The table lists 11 films that contain aluminium. For each, the surface energy and mean nearest-neighbour distance come from PET-OMat-S calculations run in UPET.

| crystal | crystal structure | film | surface energy (J/m²) | mean nearest-neighbour distance (Å) |
|---|---|---|---|---|
| Ti2AlCo4Ag(100) | Cmmm | 6.0 Å | 2.1 | 2.438 |
| GaAlN2(100) | Pmn2_1 | 9.5 Å | 2.0 | 1.872 |
| AlPt(001) | P2_13 | 9.7 Å | 1.4 | 2.561 |
| AlCuAg(010) | Imm2 | 7.9 Å | 1.3 | 2.578 |
| Al2Cu(10-10) | P-3m1 | 7.4 Å | 1.0 | 2.495 |
| AlP(110) | zinc blende | 7.7 Å | 0.9 | 2.345 |
| Al2InP3(11-20) | P3m1 | 5.9 Å | 0.8 | 2.384 |
| GaAlAs2(11-20) | P3m1 | 10.0 Å | 0.6 | 2.462 |
| AlGaInAs3(010) | Cm | 8.2 Å | 0.5 | 2.502 |
| Al2Ga2P3Cl3(100) | C2 | 10.2 Å | 0.4 | 2.363 |
| SrAlGaSe4(100) | P4/nbm | 15.3 Å | 0.2 | 2.540 |

For this set, the surface energy and the mean nearest-neighbour distance appear unrelated. The surface energy is highest for Ti2AlCo4Ag(100) (2.1 J/m²) and lowest for SrAlGaSe4(100) (0.2 J/m²).